### Table of density of states near the Fermi level and work function for films that contain hafnium

This section collects density of states near the Fermi level and work function for 16 films that contain hafnium. All values are my own PBEsol results from GPAW.

```
crystal,crystal structure,film,DOS within 0.2 eV of the Fermi level (states/eV per atom),work function (eV)
HfCu(110),CsCl type,4.5 Å,1.510,4.0
LuZrHf2(11-20),P-6m2,6.4 Å,1.221,3.2
HfAlPd(110),half-Heusler,10.9 Å,1.210,4.1
HfTaIr6(111),–,"9 Å, Ta at the surface",1.040,5.2
HfNi4W(100),–,"8 Å, Ni at the surface",0.924,5.0
ZrHf2Si3(001),–,"8 Å, Zr at the surface",0.860,3.9
HfCo2Ni2W(100),–,"8 Å, Co at the surface",0.851,4.6
HfNi(001),–,"8 Å, Hf at the surface",0.846,4.1
Zr2Hf3W5C5(11-20),–,"8 Å, Zr at the surface",0.697,3.4
CaHfZnIr(110),F-43m,7.0 Å,0.646,3.6
HfRu(110),CsCl type,11.3 Å,0.600,4.4
Hf2Ge3Pb(100),–,"8 Å, Pb at the surface",0.584,4.3
HfTiSi4(001),–,"8 Å, Hf at the surface",0.541,3.7
HfMo2Si6(001),C222,6.5 Å,0.528,4.3
HfTi2N3(10-10),P-3m1,5.3 Å,0.523,4.1
HfTaC2(110),P4/mmm,6.8 Å,0.265,3.4
```

For these crystals, work function and density of states near the Fermi level appear unrelated. I find the largest value of density of states near the Fermi level for HfCu(110), 1.510 states/eV per atom, and the smallest for HfTaC2(110), 0.265 states/eV per atom.